## Calculated values for crystals of two elements, degree of spin polarisation near the Fermi level, Fermi velocity and maximum atomic spin moment

For 12 crystals of two elements we calculated the degree of spin polarisation near the Fermi level, Fermi velocity and maximum atomic spin moment with PBEsol, using SIESTA. The results are collected in the table below. Before these calculations, all structures had been relaxed with PBE. Note for newcomers: the mean atomic mass column comes from the chemical formula, not from the calculations.

\begin{tabular}{lrrrr}
\hline
crystal & degree of spin polarisation (\%) & mean atomic mass (u) & mean Fermi velocity (×10⁵ m/s) & max. spin moment of an atom (μB) \\
\hline
MnPd (R-3m) & 56 & 80.68 & 4.948 & 3.96 \\
FeRu (Cmmm) & 7 & 78.46 & 3.576 & 2.75 \\
CoRh (WC type) & 16 & 80.92 & 3.466 & 1.90 \\
MnSi (P6\_3/mmc) & 27 & 41.51 & 3.460 & 2.48 \\
CoPd (R-3m) & 76 & 82.68 & 3.399 & 1.90 \\
Fe2Ru (Fmmm) & 18 & 70.92 & 3.310 & 2.64 \\
NiO (rock salt) & 7 & 37.35 & 3.061 & 1.32 \\
NiAu (R-3m) & 69 & 127.83 & 2.897 & 0.48 \\
NiPd (R-3m) & 79 & 82.56 & 2.756 & 0.83 \\
TiN (WC type) & 32 & 30.94 & 2.709 & 0.42 \\
NiPt (P4/nmm) & 54 & 126.89 & 2.661 & 0.73 \\
TiIn (WC type) & 12 & 81.34 & 2.502 & 0.16 \\
\hline
\end{tabular}

The maximum atomic spin moment spans a range from 0.16 μB for TiIn up to 3.96 μB for MnPd. In most rows, a higher Fermi velocity is paired with a larger maximum atomic spin moment. Treat this as a tendency, not a rule. When CoRh and Fe2Ru are compared, the tendency is reversed: CoRh has the higher Fermi velocity, 3.466 ×10⁵ m/s against 3.310 ×10⁵ m/s, yet its maximum atomic spin moment is smaller, 1.90 μB against 2.64 μB.